We calculated the volume per atom and formation energy of 8 crystals that contain titanium with PBE+D3(BJ), using VASP 6.6.1, and collect the results here.

```
crystal      structure  volume per atom (Å³)  formation energy (eV/atom)
TiPt4Te5Se5       P3m1                22.462                       −0.45
TiTeS            P-3m1                22.236                       −0.95
Ti2IBrN2          Pmm2                19.244                       −1.43
TiTeSe           P-3m1                23.632                       −0.79
HfTi3S8          P-3m1                18.843                       −1.47
Zr2TiSe3S3          R3                21.866                       −1.41
ZrTiS4           P-6m2                19.955                       −1.34
TiNbW2Se4S4      P-6m2                19.116                       −0.89
```

Of all the crystals listed, TiPt4Te5Se5 has the highest formation energy (−0.45 eV/atom) and HfTi3S8 the lowest (−1.47 eV/atom). The volume per atom and the formation energy tend to move in the same direction here, so crystals with a larger volume per atom generally have a higher formation energy. Compare Zr2TiSe3S3 and TiNbW2Se4S4. The volume per atom is larger for Zr2TiSe3S3 (21.866 Å³ against 19.116 Å³), but the formation energy of Zr2TiSe3S3 is lower (−1.41 eV/atom against −0.89 eV/atom), contrary to the trend. A similar volume per atom does not mean a similar formation energy. For Ti2IBrN2 and TiNbW2Se4S4 the volume per atom is 19.244 Å³ and 19.116 Å³, but the formation energy is −1.43 eV/atom and −0.89 eV/atom. The 3 crystals that contain tellurium have a mean formation energy of −0.73 eV/atom, and the others one of −1.31 eV/atom.